Manganese-doped crystals that contain silicon compared by change in volume per atom, density of states near the Fermi level and substitution energy

Values of change in volume per atom, density of states near the Fermi level and substitution energy were computed with PBEsol in VASP 6.6.1 for 9 manganese-doped crystals that contain silicon. They are listed below.

```
crystal   crystal structure                                                                defect  change in volume (%)  DOS within 0.4 eV of the Fermi level (states/eV per atom)  substitution energy (eV)
Ti3WSi4                Pmm2                                            Mn-doped, cell of 32 atoms                −1.311                                                        0.6                      0.56
TiVSi2                 Cmmm                                            Mn-doped, cell of 32 atoms                −0.452                                                        0.7                      0.35
ZrCo2Si2             I4/mmm                                            Mn-doped, cell of 25 atoms                 0.599                                                        0.6                      0.78
NiSi2                I4/mmm  Mn-doped, −0.75% biaxial strain in the (001) plane, cell of 24 atoms                −0.880                                                        0.2                     −0.24
Ni3Si            Cu3Au type                                            Mn-doped, cell of 32 atoms                 0.714                                                        0.6                      0.61
W3MoSi8                P2/m                                            Mn-doped, cell of 24 atoms                −1.532                                                        0.2                      0.43
CoSi2              fluorite                                            Mn-doped, cell of 24 atoms                 0.921                                                        0.4                      1.38
CoNi2Si6               Immm                                            Mn-doped, cell of 36 atoms                 0.300                                                        0.2                      0.70
CoNi3Si8              Pm-3m                                            Mn-doped, cell of 24 atoms                −0.015                                                        0.2                      0.33
```

Of all crystals in the table, Mn-doped CoSi2 has the highest substitution energy, at 1.38 eV. Mn-doped NiSi2 has the lowest, at −0.24 eV. For most crystals in the table, a larger change in volume per atom corresponds to a higher substitution energy. This does not hold for Mn-doped CoNi3Si8 and Mn-doped Ti3WSi4: Mn-doped CoNi3Si8 has the larger change in volume per atom of the two, −0.015 % compared with −1.311 %, while its substitution energy of 0.33 eV is lower than the 0.56 eV of Mn-doped Ti3WSi4. Of the crystals in the table, 4 contain cobalt. Their mean substitution energy is 0.80 eV, while that of the others is 0.34 eV.

Here the defects carry no charge, and the energies are calculated for atoms exchanged with the pure elements.